This table holds calculated mean nearest-neighbour distance, formation energy and density for 10 crystals of three elements. The method was MACE-MPA-0+D3(BJ), run in MACE. The mean atomic mass comes from the formula alone. No calculation is needed for it.

| crystal | structure | mean nearest-neighbour distance (Å) | formation energy (eV/atom) | density (g/cm³) | mean atomic mass (u) |
|---|---|---|---|---|---|
| NaCu7O4 | P2/m | 1.866 | −0.534 | 5.484 | 44 |
| SnSeS | Cc | 2.463 | −0.376 | 4.569 | 77 |
| Zn2CdSe3 | P6_3mc | 2.488 | −0.632 | 5.370 | 80 |
| AlBiO3 | cubic perovskite | 2.047 | −2.278 | 8.725 | 57 |
| Zr3HfO8 | P-4m2 | 2.081 | −3.609 | 7.030 | 48 |
| Li3PO4 | Pmn2_1 | 1.697 | −2.617 | 2.471 | 14 |
| Ga2TeS2 | I4_1md | 2.358 | −0.624 | 4.283 | 66 |
| YAsO4 | I4_1/amd | 1.815 | −2.599 | 4.684 | 38 |
| Mg5ZnO6 | Cmmm | 2.101 | −2.728 | 4.148 | 24 |
| LaTaO4 | P-4m2 | 2.186 | −3.160 | 8.599 | 64 |

The mean nearest-neighbour distance is largest for Zn2CdSe3 and smallest for Li3PO4. The values are 2.488 Å and 1.697 Å. The mean nearest-neighbour distance tends to follow the mean atomic mass. It is mostly larger where the mean atomic mass is higher. Check NaCu7O4 and Mg5ZnO6 for yourself. NaCu7O4 has the higher mean atomic mass (44 u, against 24 u for Mg5ZnO6), yet its mean nearest-neighbour distance (1.866 Å) is smaller than that of Mg5ZnO6 (2.101 Å).